### Crystals that contain manganese: density of states near the Fermi level and degree of spin polarisation near the Fermi level

The density of states near the Fermi level and degree of spin polarisation near the Fermi level of 10 crystals that contain manganese were calculated with Quantum ESPRESSO 7.5 at the r2SCAN level and are collected in the table. Relaxation of the structures had been done with PBEsol ahead of these runs. The mean atomic mass column is derived from the formula and is not a result of the runs.

| crystal | structure | mean atomic mass (u) | DOS within 0.2 eV of the Fermi level (states/eV per atom) | degree of spin polarisation (%) |
|---|---|---|---|---|
| MnPt | P4/mmm | 125 | 0.2 | 5.2 |
| ScMnCoMo | P4mm | 64 | 1.2 | 33.0 |
| TiMnHg2 | P4/mmm | 126 | 0.5 | 4.3 |
| MnFeCoNi | P4mm | 57 | 0.7 | 57.7 |
| Mn3FeSi4 | R3 | 42 | 0.4 | 47.7 |
| BaMnPd2 | P4/mmm | 101 | 0.4 | 19.4 |
| MnN | rock salt | 34 | 0.4 | 41.5 |
| MnFe2Si | Heusler | 49 | 0.9 | 33.2 |
| MnZn | CsCl type | 60 | 0.5 | 44.8 |
| Mn2NiO3 | P-3m1 | 36 | 1.1 | 33.0 |

On the whole, the degree of spin polarisation near the Fermi level is lower where the mean atomic mass is higher. Compare MnZn and Mn2NiO3: 60 u against 36 u for the mean atomic mass, but 44.8 % against 33.0 % for the degree of spin polarisation near the Fermi level, so the degree of spin polarisation near the Fermi level of MnZn is higher despite its higher mean atomic mass. MnFeCoNi and MnN are a further exception: MnFeCoNi has the higher mean atomic mass (57 u against 34 u), yet its degree of spin polarisation near the Fermi level is higher (57.7 % against 41.5 %). The highest degree of spin polarisation near the Fermi level belongs to MnFeCoNi (57.7 %), the lowest degree of spin polarisation near the Fermi level to TiMnHg2 (4.3 %). The mean degree of spin polarisation near the Fermi level is 46.2 % for the 3 crystals that contain iron and 25.9 % for the others.